I ran SevenNet-l3i5 calculations in SevenNet 0.13.0 for 7 tin-doped crystals that contain selenium and collected their substitution energy and distance to the site's neighbours in the table below.

| crystal | crystal structure | defect | substitution energy (eV) | mean distance to neighbours (Å) |
|---|---|---|---|---|
| GaCuHg2Se4 | I-4 | Sn-doped, cell of 40 atoms | 0.7 | 2.62 |
| GeBiSbSe4 | – | Sn-doped, sheet, cell of 28 atoms | −0.4 | 3.01 |
| Li2GePbSe4 | I-4 | Sn-doped, cell of 32 atoms | 0.4 | 2.97 |
| Mo2TeSe2S | – | Sn-doped, sheet, cell of 36 atoms | 0.9 | 2.87 |
| InTlSe2 | I4/mcm | Sn-doped, cell of 32 atoms | 0.5 | 2.61 |
| Bi3SbTe3Se3 | – | Sn-doped, sheet, cell of 20 atoms | 0.0 | 3.06 |
| GeSe2 | I-42d | Sn-doped, cell of 48 atoms | 0.5 | 2.93 |

Crystals with a higher substitution energy tend to have a smaller distance to the site's neighbours, though not in every case. An example against the trend: Sn-doped Mo2TeSe2S has a higher substitution energy than Sn-doped InTlSe2, 0.9 eV compared with 0.5 eV, and still a larger distance to the site's neighbours, 2.87 Å compared with 2.61 Å. Sn-doped Mo2TeSe2S has the highest substitution energy in the table, at 0.9 eV, and Sn-doped GeBiSbSe4 the lowest substitution energy, at −0.4 eV. For the defects, which are neutral, the energies assume exchange of atoms with the pure elements.